# Maximum atomic spin moment and gap between filled and empty levels of nitrogen vacancies

The table below lists the maximum atomic spin moment and gap between filled and empty levels of 8 nitrogen vacancies, all calculated with PBE in CP2K.

| crystal | crystal structure | defect | max. spin moment of an atom (μB) | gap between filled and empty levels (eV) |
|---|---|---|---|---|
| Ti2N2O | Cmc2_1 | N vacancy, cell of 29 atoms | 0.244 | 0.10 |
| Si5GeN8 | Pm | N vacancy (site 1 of 8), cell of 27 atoms | 0.631 | 0.23 |
| Mg2SiGeN4 | Pc | N vacancy (site 3 of 4), cell of 31 atoms | 0.407 | 0.34 |
| AgNO3 | R3c | N vacancy, cell of 39 atoms | 0.332 | 0.75 |
| SiGe5N8 | Pm | N vacancy (site 1 of 8), cell of 27 atoms | 0.360 | 0.00 |
| LiYNCl | R3m | N vacancy, cell of 27 atoms | 0.227 | 0.13 |
| Si3N4 | P31c | N vacancy (site 1 of 4), cell of 27 atoms | 0.499 | 0.52 |
| Si2GeN4 | I-42d | N vacancy, cell of 27 atoms | 0.350 | 0.02 |

- Of all entries, the N vacancy in Si5GeN8 shows the largest maximum atomic spin moment (0.631 μB). At the other end stands the N vacancy in LiYNCl, with 0.227 μB.
- The maximum atomic spin moments and gaps between filled and empty levels listed here do not follow each other in any evident way.
- For the 5 entries that contain silicon, the maximum atomic spin moment averages 0.449 μB. The corresponding mean for the other entries is 0.268 μB.